# Density of states near the Fermi level and surface energy of films with (101) faces

This table gives calculated density of states near the Fermi level and surface energy of 8 films with (101) faces. The calculations were done with PBEsol in the unnamed plane-wave code.

<table>
<tr><th>crystal</th><th>crystal structure</th><th>film</th><th>DOS within 0.2 eV of the Fermi level (states/eV per atom)</th><th>surface energy (J/m²)</th></tr>
<tr><td>Tl2Au(101)</td><td>I4/mcm</td><td>11.1 Å</td><td>0.37</td><td>0.4</td></tr>
<tr><td>TlNi2S2(101)</td><td>I4/mmm</td><td>3.6 Å</td><td>0.61</td><td>0.5</td></tr>
<tr><td>Th3Ge2(101)</td><td>P4/mbm</td><td>5.5 Å</td><td>1.26</td><td>1.6</td></tr>
<tr><td>WGe2(101)</td><td>I4/mmm</td><td>15.3 Å</td><td>0.40</td><td>1.7</td></tr>
<tr><td>TiAu4(101)</td><td>I4/m</td><td>16.9 Å</td><td>0.50</td><td>1.7</td></tr>
<tr><td>Zr2Rh(101)</td><td>I4/mcm</td><td>6.3 Å</td><td>1.41</td><td>2.0</td></tr>
<tr><td>NbRh(101)</td><td>P4/mmm</td><td>9.1 Å</td><td>0.98</td><td>2.5</td></tr>
<tr><td>V8Au(101)</td><td>I4/mmm</td><td>5.8 Å</td><td>1.65</td><td>2.8</td></tr>
</table>

At 2.8 J/m², the surface energy of V8Au(101) is the highest in the table. At 0.4 J/m², that of Tl2Au(101) is the lowest. In general, the surface energy increases with the density of states near the Fermi level, though not in every case. TlNi2S2(101) and WGe2(101) go against this. TlNi2S2(101) has the higher density of states near the Fermi level (0.61 states/eV per atom against 0.40 states/eV per atom), yet its surface energy, 0.5 J/m², is lower than that of WGe2(101), 1.7 J/m².